## Calculated elastic constant C11, density and elastic constant C12 for crystals of space group P3m1

The table below lists the elastic constant C11, density and elastic constant C12 of 12 crystals of space group P3m1, all calculated with SevenNet-l3i5 in SevenNet 0.13.0.

```
crystal,C11 (GPa),density (g/cm³),C12 (GPa)
MgZn2Se3,74.6,4.4,41
Si11C,145.0,2.4,58
CoNiSbAs,160.5,8.2,108
Si5Ge2C3,176.1,3.9,72
ScIn3N4,197.3,5.9,104
Fe3Co10Pd,248.4,9.5,52
TiMoC,310.3,6.8,108
MoSi2C3,338.6,4.6,151
Co2NiRh,340.6,9.7,205
Si7GeC8,393.6,3.5,150
ZrNbCN,454.3,7.3,191
ZrMo3CN3,481.6,8.3,296
```

- The highest elastic constant C11 in the table belongs to ZrMo3CN3, at 481.6 GPa, and the lowest to MgZn2Se3, at 74.6 GPa.
- The elastic constant C12 and the elastic constant C11 tend to move together. A higher elastic constant C12 usually comes with a higher elastic constant C11, but not in every case.
- CoNiSbAs does not fit this tendency: its elastic constant C12 is higher than that of Fe3Co10Pd (108 GPa against 52 GPa), yet its elastic constant C11 is lower (160.5 GPa against 248.4 GPa).
- Among the crystals, 3 contain nitrogen. Their mean elastic constant C11 is 377.7 GPa, whereas that of the others is 243.1 GPa.